Notes on distance to the site's neighbours and change in volume per atom of silicon-doped crystals

This table holds the distance to the site's neighbours and change in volume per atom of 9 silicon-doped crystals, calculated with PBE+D3(BJ) in the unnamed plane-wave code.

| crystal | crystal structure | defect | mean distance to neighbours (Å) | change in volume (%) |
|---|---|---|---|---|
| SbI3 | R-3 | Si-doped, −0.5% biaxial strain in the (0001) plane, cell of 32 atoms | 2.805 | -0.78 |
| SbAs7 | Pm | Si-doped, cell of 32 atoms | 2.489 | -0.64 |
| GaIn3Se4 | P3m1 | Si-doped, cell of 32 atoms | 2.446 | -0.18 |
| As | Cmce | Si-doped, cell of 24 atoms | 2.435 | -1.37 |
| Al4Se3S | P3m1 | Si-doped, cell of 32 atoms | 2.406 | -1.88 |
| Ga3InTeSe3 | P3m1 | Si-doped, cell of 32 atoms | 2.406 | -0.16 |
| Ga3InSe4 | P2_1/m | Si-doped, cell of 32 atoms | 2.396 | -1.55 |
| AlBPN | P-6m2 | Si-doped, cell of 36 atoms | 1.709 | -3.47 |
| AsPO4 | Pnma | Si-doped, cell of 48 atoms | 1.638 | 0.86 |

Si-doped AsPO4 has the largest change in volume per atom in the table, 0.86 %, and Si-doped AlBPN has the smallest change in volume per atom, -3.47 %. I see no clear relation between change in volume per atom and distance to the site's neighbours in this table.